# Distance to the site's neighbours, maximum gap near the Fermi level and change in volume per atom of antimony-doped crystals

For 7 antimony-doped crystals, the distance to the site's neighbours, maximum gap near the Fermi level and change in volume per atom were computed at the PBE level in the unnamed plane-wave code and are listed here.

```
crystal     crystal structure                                                                 defect  mean distance to neighbours (Å)  max. gap near the Fermi level (eV)  change in volume (%)
Si4SnC5                 I-4m2                                             Sb-doped, cell of 50 atoms                           2.1086                               1.146                -0.125
Ge4Te3S                    Cm                                             Sb-doped, cell of 32 atoms                           2.7924                               0.315                 0.902
AlGaCu2Se4                I-4                                             Sb-doped, cell of 32 atoms                           2.5705                               0.231                 1.536
GaN                  wurtzite  Sb-doped, +0.75% biaxial strain in the (0001) plane, cell of 36 atoms                           2.2389                               1.011                 2.006
Si4GeC5                   R3m                                             Sb-doped, cell of 40 atoms                           2.0861                               1.576                 2.320
Mg2ZnCdTe4                 P1                                             Sb-doped, cell of 32 atoms                           3.0797                               0.826                 2.933
Mg2SiSnO6                  R3                                             Sb-doped, cell of 40 atoms                           2.1257                               2.359                 4.972
```

- The maximum gap near the Fermi level ranged from 0.231 eV for Sb-doped AlGaCu2Se4 to 2.359 eV for Sb-doped Mg2SiSnO6.
- The maximum gap near the Fermi level and the distance to the site's neighbours mostly moved in opposite directions: where the maximum gap near the Fermi level was larger, the distance to the site's neighbours was usually smaller.
- The trend did not hold for Sb-doped Mg2ZnCdTe4 and Sb-doped AlGaCu2Se4: Sb-doped Mg2ZnCdTe4 had the larger maximum gap near the Fermi level (0.826 eV, against 0.231 eV for Sb-doped AlGaCu2Se4), but its distance to the site's neighbours, 3.0797 Å, was larger than that of Sb-doped AlGaCu2Se4, 2.5705 Å.
- Averaged over the 3 crystals that contain silicon, the maximum gap near the Fermi level was 1.694 eV. For the remaining crystals the mean was 0.596 eV.